## Crystals of space group P4/mmm: elastic constant C13, Debye temperature and shear modulus

Here we look at 10 crystals of space group P4/mmm. Their elastic constant C13, Debye temperature and shear modulus were calculated with PET-OMat-S in UPET 0.3.1 and are given in the table.

```
crystal     C13 (GPa)  elastic Debye temperature (K)  shear modulus (GPa)
Y2Ga8Cu         43.84                         283.01                32.89
AlSnAsSe        25.45                         302.77                36.71
Al4CoNiPt2     161.38                         359.07                62.13
Cr5AlSi4       108.45                         368.90                34.48
MnFeNi4Pd2     137.08                         424.42                81.64
CoPdRu2        177.72                         434.62               110.07
Co9Ni2Pt       117.27                         452.33                97.63
Al5Co4Pt       148.10                         494.36                90.52
Zr3HfN4        113.17                         556.76               130.04
HfAlC2         113.46                         558.65               120.78
```

- Zr3HfN4 has the highest shear modulus here, 130.04 GPa, while Y2Ga8Cu has the lowest shear modulus, 32.89 GPa.
- The Debye temperature and the shear modulus mostly rise together here.
- Al5Co4Pt and CoPdRu2 go against this. Although Al5Co4Pt has the higher Debye temperature of the two, 494.36 K against 434.62 K, its shear modulus is lower, 90.52 GPa against 110.07 GPa.